# Calculated values of volume per atom, formation energy and bulk modulus for crystals that contain platinum

We calculated the volume per atom, formation energy and bulk modulus of 6 crystals that contain platinum with RPBE, using SIESTA 5.4.2, and collect the results in the table below. The mean atomic mass listed in the table is not a calculated quantity but follows directly from the chemical formula.

\begin{tabular}{lrrrr}
\hline
crystal & volume per atom (Å³) & mean atomic mass (u) & formation energy (eV/atom) & bulk modulus (GPa) \\
\hline
CsRbPtCl6 (F-43m) & 32.09 & 69.6 & -1.4803 & 12.45 \\
PdPtBr8 (Imm2) & 30.10 & 94.1 & -0.3352 & 15.24 \\
PdPtCl8 (Imm2) & 25.06 & 58.5 & -0.4035 & 21.90 \\
Al4CoPt (I422) & 15.51 & 60.3 & -0.5087 & 117.22 \\
Al4NiPt (I422) & 15.49 & 60.3 & -0.5685 & 124.95 \\
NiPtRu2 (P4/mmm) & 13.89 & 114.0 & 0.1206 & 255.02 \\
\hline
\end{tabular}

Without exception, ordering the crystals by volume per atom reverses their order by bulk modulus. Volumes obtained with RPBE are usually slightly larger than measured ones, which makes the densities slightly too low.